## Computed values for crystals of space group R3 that contain oxygen: formation energy and lattice parameter a

Below are the formation energy and lattice parameter a of 9 crystals of space group R3 that contain oxygen. All values come from calculations with RPBE in SIESTA.

```
crystal    formation energy (eV/atom)  a (Å)
Sc3InO6                         -2.90  5.468
HfNi2SnO6                       -1.58  5.383
Al3InO6                         -2.41  5.048
AlGaIn2O6                       -1.84  5.363
LaSc3O6                         -3.37  5.619
Na2TaNbO6                       -2.52  5.611
YScO3                           -3.40  5.726
Al2GaInO6                       -2.11  5.141
HfTiNi2O6                       -2.11  5.249
```

- With 5.726 Å, the lattice parameter a of YScO3 is the largest in the table. The lattice parameter a of Al3InO6, 5.048 Å, is the smallest.
- There is a general trend in the table. When the formation energy is higher, the lattice parameter a is in most cases smaller.
- The trend does not hold for HfNi2SnO6 and Al3InO6. Although HfNi2SnO6 has the higher formation energy, -1.58 eV/atom compared with -2.41 eV/atom, its lattice parameter a of 5.383 Å is larger than that of Al3InO6, 5.048 Å.
- Averaged over the 3 crystals that contain aluminium, the lattice parameter a comes to 5.184 Å, compared with 5.509 Å for the rest.